### Table of Debye temperature and band gap: crystals that contain selenium

Below are Debye temperature and band gap for 17 crystals that contain selenium. The values come from PBEsol calculations run in GPAW.

\begin{tabular}{lrr}
\hline
crystal & elastic Debye temperature (K) & band gap (eV) \\
\hline
MgZn3Se2S2 (Cmm2) & 296.03 & 1.73 \\
Mg2ZnCdSeS3 (Amm2) & 274.23 & 1.53 \\
ZnSe (zinc blende) & 274.27 & 1.24 \\
Zn2TeSe (Pmc2\_1) & 243.61 & 1.07 \\
Sr3GeSe4 (Pm-3m) & 264.49 & 0.99 \\
Zn4Te2SeS (P-42m) & 257.82 & 0.91 \\
Ba3GeSe4 (Pm-3m) & 217.86 & 0.86 \\
Ca3GeSe4 (Pm-3m) & 318.60 & 0.71 \\
AlGaIn2Se4 (Pm) & 229.25 & 0.71 \\
Cd2SeS (R3m) & 199.74 & 0.60 \\
RuTeSe (Pmn2\_1) & 370.81 & 0.49 \\
ZnCd3Se3S (Amm2) & 209.54 & 0.47 \\
Sn6SeS5 (P-3m1) & 281.27 & 0.00 \\
Sn3Se2S (Immm) & 261.05 & 0.00 \\
Ge3Se2S (Immm) & 365.42 & 0.00 \\
ZnHgSe2 (P3m1) & 186.81 & 0.00 \\
Pb4TeSe3 (Cmmm) & 199.75 & 0.00 \\
\hline
\end{tabular}

370.81 K for RuTeSe is the highest Debye temperature listed. The lowest is 186.81 K, for ZnHgSe2. Across these crystals, band gap does not follow Debye temperature in any clear way. Similar Debye temperature does not mean similar band gap. For Sr3GeSe4 and Sn3Se2S, the Debye temperature is 264.49 K and 261.05 K, the band gap 0.99 eV and 0.00 eV. Band gaps from PBEsol are usually smaller than measured ones.